### Crystals that contain platinum, calculated mean nearest-neighbour distance and density of states near the Fermi level

The mean nearest-neighbour distance and density of states near the Fermi level below were calculated for 16 crystals that contain platinum with PW91, using VASP. Mean atomic masses are fixed by the formulas and need no calculation.

```
crystal               mean atomic mass (u)  mean nearest-neighbour distance (Å)  DOS within 0.2 eV of the Fermi level (states/eV per atom)
PdPt3 (P4/mmm)                      172.91                               2.8009                                                        1.9
TiPt (CsCl type)                    121.47                               2.7560                                                        1.4
FePt3 (Cu3Au type)                  160.27                               2.7699                                                        1.2
NbPt (NiAs type)                    143.99                               2.7047                                                        1.0
ZnPt3 (Cu3Au type)                  162.66                               2.7856                                                        1.0
HfPt (CsCl type)                    186.79                               2.8874                                                        0.8
Mn6PtIr (P-6m2)                      89.62                               2.4295                                                        0.8
Be2PtRu (P4/mmm)                     78.54                               2.4232                                                        0.6
LaPt2Si (R-3m)                      139.29                               2.6900                                                        0.5
Al2Pt (P4/mmm)                       83.01                               2.5936                                                        0.4
In2Pt (antifluorite)                141.57                               2.8071                                                        0.4
TaPt6SiGe (P-6)                     161.35                               2.5238                                                        0.4
PtSn2 (fluorite)                    144.17                               2.8411                                                        0.4
AlCu2Pt (Heusler)                    87.29                               2.6016                                                        0.3
Pt3Sn (Cu3Au type)                  175.99                               2.8785                                                        0.3
LiGa2Pt (Heusler)                    85.37                               2.6807                                                        0.2
```

Crystals with a higher mean atomic mass mostly have a larger mean nearest-neighbour distance as well. Compare TaPt6SiGe with TiPt. With 161.35 u, TaPt6SiGe has the higher mean atomic mass (against 121.47 u), yet its mean nearest-neighbour distance of 2.5238 Å is smaller than the 2.7560 Å of TiPt. The largest mean nearest-neighbour distance belongs to HfPt (2.8874 Å), the smallest to Be2PtRu (2.4232 Å).